## Crystals that contain carbon: elastic constant C11 and bulk modulus

Below are the elastic constant C11 and bulk modulus of 9 crystals that contain carbon. They were calculated, not measured. The method was LDA, and the program was GPAW.

```
crystal	C11 (GPa)	bulk modulus (GPa)
NbSiC2 (P-4m2)	357	206
Si4Ge3C (P-43m)	170	105
V2CO (R-3m)	497	292
Y3C2Br (P-3m1)	202	96
HfSiC2 (P3m1)	299	179
TiSi2C3 (I-4m2)	422	209
TaC (zinc blende)	352	247
GeC (rock salt)	332	200
Ta2NbC3 (P-3m1)	646	352
```

Ta2NbC3 has the highest bulk modulus of the table, 352 GPa. Y3C2Br has the lowest, 96 GPa. Crystals with a higher bulk modulus mostly have a higher elastic constant C11 as well. An exception appears with Si4Ge3C and Y3C2Br. With 105 GPa, Si4Ge3C has the higher bulk modulus, while Y3C2Br has 96 GPa. The elastic constant C11 of Si4Ge3C, 170 GPa, is lower than the 202 GPa of Y3C2Br.